## Minimum direct gaps of crystals that contain zinc

Listed are 18 crystals that contain zinc and their minimum direct gaps. The calculations used G0W0@PBE and were carried out in VASP. The crystal structures were relaxed beforehand with PBE. The mean atomic mass is not a calculated result. It follows from the chemical formula.

| crystal | mean atomic mass (u) | minimum direct gap (eV) |
|---|---|---|
| ZnCO3 (R-3c) | 25 | 6.85 |
| Mg3ZnO4 (C2/m) | 25 | 5.54 |
| Mg3ZnO4 (Pmmm) | 25 | 5.39 |
| MgZnO2 (R-3m) | 30 | 4.59 |
| ZnBeS2 (P3m1) | 35 | 4.41 |
| ZnBeSe2 (P3m1) | 58 | 3.31 |
| MgZnSn2O6 (R3) | 42 | 3.20 |
| ZnGeO3 (R3c) | 37 | 2.99 |
| ZnO (rock salt) | 41 | 2.93 |
| CaZnO2 (P3m1) | 34 | 2.87 |
| MgZn3O4 (P3m1) | 36 | 2.38 |
| ZnPbSeS (P3m1) | 96 | 2.22 |
| MgZnCdO3 (P3m1) | 42 | 2.14 |
| ZnPb2S3 (P3m1) | 96 | 2.12 |
| Zn2TeSe (P-4m2) | 84 | 1.61 |
| Zn3SO2 (Imm2) | 43 | 1.48 |
| Zn2TeSe (R3m) | 84 | 1.28 |
| Zn2TeSe (P3m1) | 84 | 1.21 |

There is a broad trend in the table. A larger minimum direct gap tends to go with a lower mean atomic mass, though not in every case. Not every crystal fits. ZnBeSe2 has the larger minimum direct gap (3.31 eV, against 2.38 eV for MgZn3O4) but the higher mean atomic mass (58 u, against 36 u). Of the crystals listed, 3 contain tellurium. Their mean minimum direct gap is 1.37 eV, while the remaining crystals average 3.49 eV. Among these crystals, ZnCO3 has the largest minimum direct gap (6.85 eV) and Zn2TeSe (P3m1) the smallest minimum direct gap (1.21 eV). The minimum direct gap alone does not settle the mean atomic mass. MgZnCdO3 and ZnPb2S3 are close in minimum direct gap (2.14 eV, 2.12 eV) yet differ clearly in mean atomic mass (42 u, 96 u).